The table below lists the mean nearest-neighbour distance and surface energy of 16 films that contain manganese, all calculated with MACE-MPA-0 in MACE 0.3.16.

```
crystal          crystal structure    film  mean nearest-neighbour distance (Å)  surface energy (J/m²)
MnBi(10-10)              NiAs type   7.5 Å                                 2.80                   0.70
MnAlAu2(110)               Heusler   9.0 Å                                 2.75                   0.84
CsMnP(100)                  P4/nmm   5.7 Å                                 2.67                   0.41
TiMnGa2(110)                  Pmmm   4.4 Å                                 2.61                   1.24
MnGaFeBi(100)               Pmn2_1   8.2 Å                                 2.57                   0.83
MnPtAs(110)           half-Heusler  10.5 Å                                 2.57                   1.00
Mn3Ir(10-10)              P6_3/mmc   8.9 Å                                 2.51                   2.56
MnNi(110)                CsCl type  10.3 Å                                 2.49                   1.71
MnGaNi2(100)                I4/mmm   3.7 Å                                 2.48                   1.65
TiMnCo2(110)               Heusler   8.3 Å                                 2.46                   1.97
VMn(110)                 CsCl type  10.2 Å                                 2.44                   2.66
MnZn4Se5(11-20)                R3m   8.2 Å                                 2.44                   0.34
MnFeNi2(100)                 I-4m2   3.6 Å                                 2.43                   1.93
NbMnSi2(001)                  P2_1  14.3 Å                                 2.39                   1.99
MnSi(001)                    P2_13  11.2 Å                                 2.33                   1.97
VMnB2(010)                    Amm2   6.0 Å                                 1.95                   3.26
```

- Looking down the columns, crystals with a higher surface energy usually show a smaller mean nearest-neighbour distance.
- For TiMnGa2(110) and MnZn4Se5(11-20), the surface energy is 1.24 J/m² and 0.34 J/m², and the mean nearest-neighbour distance is 2.61 Å and 2.44 Å. Here the crystal with the higher surface energy has the larger mean nearest-neighbour distance, against the tendency.
- Another exception: Mn3Ir(10-10) has a higher surface energy than MnFeNi2(100) (2.56 J/m² against 1.93 J/m²), but its mean nearest-neighbour distance is larger, 2.51 Å compared with 2.43 Å.
- Of all the entries, MnZn4Se5(11-20) has the lowest surface energy (0.34 J/m²), while VMnB2(010) has the highest (3.26 J/m²).